### Data set of densities of states near the Fermi level for crystals of three elements

For 14 crystals of three elements, the table reports the densities of states near the Fermi level. These are calculated values: FLEUR MaX-R8.1 was used with LDA (VWN) throughout. Structural relaxation was done beforehand with PBEsol, and the values here were calculated on those structures. The column with the mean atomic mass is derived from the formula of each crystal rather than calculated.

```
crystal,structure,DOS within 0.2 eV of the Fermi level (states/eV per atom),mean atomic mass (u)
HfTi2N3,P-3m1,0.35,52.71
Ti2InN,P6_3/mmc,0.56,56.14
ZnCu6Ge,P-6m2,0.31,64.91
Zr2TaC3,P-3m1,0.26,66.57
Cr3Ga2Mo3,R32,0.63,72.91
Mn3Cu3Sn2,P4mm,0.74,74.11
Ni2RhMo,P3m1,1.27,79.06
LaCo2Ge2,I4/mmm,0.91,80.41
ZrHf3N4,Pm-3m,0.31,85.34
YRu2Ge2,I4/mmm,0.56,87.26
HfTaNi6,P-6m2,0.47,88.95
PtRhMo6,Pm-3,1.18,109.21
AgSbTe2,R-3m,0.28,121.21
Ru2W3Mo,Amm2,0.82,141.60
```

The highest density of states near the Fermi level in the table belongs to Ni2RhMo, at 1.27 states/eV per atom. The lowest belongs to Zr2TaC3, at 0.26 states/eV per atom. In this table, the mean atomic mass and the density of states near the Fermi level show no clear relation to each other. Among the crystals, 4 contain molybdenum. Their mean density of states near the Fermi level is 0.97 states/eV per atom, compared with 0.48 states/eV per atom for the others.